For 9 crystals of space group P2, lattice parameter a and lattice parameter b were calculated with rigid-ion Morse in LAMMPS 22 Jul 2025 and are tabulated below.

| crystal | a (Å) | b (Å) |
|---|---|---|
| ZrSiSnO6 | 5.6179 | 6.50 |
| ZrSiGeO6 | 5.3043 | 6.24 |
| Li2ZnGe2O6 | 5.5671 | 6.07 |
| TiSiGeO6 | 5.2795 | 5.97 |
| Li2ZnSi2O6 | 5.3374 | 5.80 |
| ZrSn3O8 | 4.7964 | 5.74 |
| Ti3GeO8 | 4.5286 | 5.48 |
| Ge3SnO8 | 4.5061 | 5.42 |
| TiGe3O8 | 4.4485 | 5.39 |

Crystals with a larger lattice parameter a mostly have a larger lattice parameter b as well. One departure: Li2ZnGe2O6 exceeds ZrSiGeO6 in lattice parameter a (5.5671 Å against 5.3043 Å), while its lattice parameter b of 6.07 Å is smaller than the 6.24 Å of ZrSiGeO6. ZrSiSnO6 has the largest lattice parameter b (6.50 Å), TiGe3O8 the smallest (5.39 Å). The 4 crystals that contain silicon have a mean lattice parameter b of 6.13 Å, against 5.62 Å for the rest.